This table holds calculated values of gap between filled and empty levels and change in volume per atom for 10 arsenic-doped crystals that contain nitrogen. The calculations used PBEsol and were run in Quantum ESPRESSO 7.5.

| crystal | crystal structure | defect | gap between filled and empty levels (eV) | change in volume (%) |
|---|---|---|---|---|
| BN | zinc blende | As-doped, cell of 54 atoms | 3.01 | 4.354 |
| AlN | zinc blende | As-doped, cell of 32 atoms | 1.37 | 5.355 |
| YGa4InN6 | P3m1 | As-doped, cell of 36 atoms | 0.76 | 3.781 |
| Al2GaN3 | P3m1 | As-doped, cell of 24 atoms | 0.57 | 7.370 |
| Hf2SN2 | P6_3/mmc | As-doped, cell of 30 atoms | 0.00 | 1.050 |
| InN | wurtzite | As-doped, cell of 36 atoms | 0.00 | 3.459 |
| AlGa3P2N2 | Pm | As-doped, cell of 32 atoms | 0.00 | 0.792 |
| Ga2InN3 | P6_3mc | As-doped, cell of 36 atoms | 0.00 | 3.911 |
| Li5GaTeN2 | P4/mmm | As-doped, cell of 36 atoms | 0.00 | -2.670 |
| Zr2SN2 | C2/m | As-doped, +2.4% biaxial strain in the (11-20) plane, cell of 35 atoms | 0.00 | 0.132 |

The change in volume per atom spans from -2.670 % for As-doped Li5GaTeN2 to 7.370 % for As-doped Al2GaN3. In most pairs of crystals, the one with the larger gap between filled and empty levels also has the larger change in volume per atom. Compare As-doped BN and As-doped Al2GaN3: the gap between filled and empty levels is 3.01 eV for As-doped BN and 0.57 eV for As-doped Al2GaN3, while the change in volume per atom is 4.354 % and 7.370 %. Against the tendency, the change in volume per atom of As-doped BN is smaller. Averaged over the 3 crystals that contain aluminium, the change in volume per atom is 4.506 %. The remaining crystals average 2.002 %.